Calculated mean nearest-neighbour distance and density for crystals of space group I4_1/amd

For 10 crystals of space group I4_1/amd, the mean nearest-neighbour distance and density below were calculated with PET-MAD-S 1.6 in UPET. Mean atomic mass comes from the formula, not from the calculations.

| crystal | mean atomic mass (u) | mean nearest-neighbour distance (Å) | density (g/cm³) |
|---|---|---|---|
| Mo2N | 68.6 | 2.0938 | 9.538 |
| Si | 28.1 | 2.4851 | 3.061 |
| CuCl | 49.5 | 2.1254 | 3.948 |
| BaSi2 | 64.5 | 2.6599 | 4.138 |
| BaNa4N2 | 36.8 | 2.4276 | 2.827 |
| TaBO4 | 42.6 | 1.5630 | 8.009 |
| CaSi2 | 32.1 | 2.5485 | 2.602 |
| SrSi2 | 47.9 | 2.6115 | 3.459 |
| Pb | 207.2 | 3.2256 | 10.640 |
| LiInO2 | 38.4 | 2.1652 | 5.854 |

Pb has the highest density in the table (10.640 g/cm³), and CaSi2 has the lowest (2.602 g/cm³). Mean atomic mass and density mostly rise together here. One exception: CuCl has a higher mean atomic mass than TaBO4 (49.5 u against 42.6 u), while its density is lower (3.948 g/cm³ against 8.009 g/cm³). Why CuCl is less dense than TaBO4: its volume per atom is 20.819 Å³, against 8.838 Å³. This more than offsets its heavier atoms, as density equals mean atomic mass divided by volume per atom. The density increases at every step of the series CaSi2 2.602 g/cm³, SrSi2 3.459 g/cm³, BaSi2 4.138 g/cm³, where one element moves down a group. The density averages 3.315 g/cm³ over the 4 crystals that contain silicon and 6.803 g/cm³ over all others.